Effective electron mass and band gap of 10 crystals that contain lithium, from PBE calculations in SIESTA 5.4.2. Before these calculations, all structures were relaxed with r2SCAN. As is usual for PBE, the band gaps here are likely smaller than measured.

```
crystal     structure  electron mass (mₑ)  band gap (eV)
Li2NbSbO6        P4/m                 0.3           1.46
Li2TaNbO6        P4/m                 0.4           1.97
Li2SO4         P2_1/c                 0.6           6.29
Li3TaO4        Pmn2_1                 0.7           5.42
Li2SeO4        P2_1/c                 0.7           4.28
LiNbS3            R3c                 0.8           0.85
Li8Se3SO16         P1                 0.8           4.33
Li4SeSO8          P-1                 1.1           4.50
LiAg7O4          R-3m                 1.3           0.45
Li8SeS3O16         P1                 1.6           4.83
```

Here, knowing effective electron mass says little about band gap. 3 crystals contain niobium. Their mean band gap is 1.43 eV, that of the others 4.30 eV. The largest band gap belongs to Li2SO4 at 6.29 eV, the smallest band gap to LiAg7O4 at 0.45 eV.